Calculated maximum shift of a host atom, defect formation energy and density of states near the Fermi level for point defects in crystals that contain niobium

The table lists the maximum shift of a host atom, defect formation energy and density of states near the Fermi level of 7 point defects in crystals that contain niobium, all calculated with r2SCAN in the unnamed code.

| crystal | crystal structure | defect | max. shift of a host atom (Å) | defect formation energy (eV) | DOS within 0.4 eV of the Fermi level (states/eV per atom) |
|---|---|---|---|---|---|
| Nb4WCN4 | P3m1 | O interstitial, cell of 41 atoms | 0.707 | 2.399 | 0.21 |
| Ba2TiNbO6 | P4/mmm | H interstitial, cell of 31 atoms | 0.144 | 1.504 | 0.25 |
| ZrNbN2 | P-6m2 | Zr vacancy, cell of 35 atoms | 0.087 | 1.783 | 0.29 |
| HfTa2Nb2C5 | Cm | C vacancy (site 1 of 5), cell of 29 atoms | 0.121 | 0.782 | 0.32 |
| TiNbGe4 | F222 | O interstitial, cell of 37 atoms | 0.369 | −0.266 | 0.35 |
| Nb2GaC | P6_3/mmc | Ga-on-Nb antisite, cell of 32 atoms | 0.055 | 3.200 | 0.38 |
| NbMo2 | CdI2 type | Nb-on-Mo antisite, cell of 27 atoms | 0.027 | −0.237 | 0.55 |

Density of states near the Fermi level and maximum shift of a host atom roughly move against each other: where the density of states near the Fermi level is higher, the maximum shift of a host atom is mostly smaller. The trend fails for the O interstitial in TiNbGe4 and the Zr vacancy in ZrNbN2. The O interstitial in TiNbGe4 leads in density of states near the Fermi level, 0.35 states/eV per atom to 0.29 states/eV per atom, and yet its maximum shift of a host atom of 0.369 Å is larger than the 0.087 Å of the Zr vacancy in ZrNbN2. The O interstitial in Nb4WCN4 has the largest maximum shift of a host atom in the table, 0.707 Å, while the Nb-on-Mo antisite in NbMo2 has the smallest, 0.027 Å.

The defect energies are for neutral defects, with atoms exchanged with the pure elements.